Point defects in crystals that contain aluminium: change in volume per atom, density of states near the Fermi level and distance to the site's neighbours

The table below lists the change in volume per atom, density of states near the Fermi level and distance to the site's neighbours of 10 point defects in crystals that contain aluminium. All values were calculated with PBEsol in VASP.

```
crystal    crystal structure                                           defect  change in volume (%)  DOS within 0.4 eV of the Fermi level (states/eV per atom)  mean distance to neighbours (Å)
Al3Cu                   C2/m                                         5.56% Ga                   0.0                                                        0.3                            2.788
SrAl4                 I4/mmm                                         12.5% Ge                  −0.8                                                        0.4                            2.640
AlRu                  P4/mmm  6.25% Ga, +3% biaxial strain in the (001) plane                  −0.1                                                        0.8                            2.784
Al3Ni5                  Cmmm    20% Cu, −2% biaxial strain in the (001) plane                   1.3                                                        0.5                            2.560
Al2CuAg                P-6m2                                           25% In                   4.5                                                        0.4                            2.907
Al2CuSiN4              P-6m2                       Ag-doped, cell of 32 atoms                   2.2                                                        0.2                            2.004
AlGaAu                  R-3m                       Pt-doped, cell of 24 atoms                  −0.7                                                        0.3                            2.548
Al4CuRu                 R-3m                       Ge-doped, cell of 24 atoms                  −0.3                                                        0.4                            2.480
Hf3Nb2Al3           P6_3/mcm                                           25% Sc                   1.6                                                        0.8                            2.786
Ta2AlC              P6_3/mmc                       Ge-doped, cell of 32 atoms                  −0.2                                                        0.3                            2.945
```

Among these crystals, SrAl4 with 12.5% Ge had the smallest change in volume per atom (−0.8 %) and Al2CuAg with 25% In the largest (4.5 %). For these crystals, the distance to the site's neighbours was not a useful guide to the change in volume per atom, as the two showed no clear relation.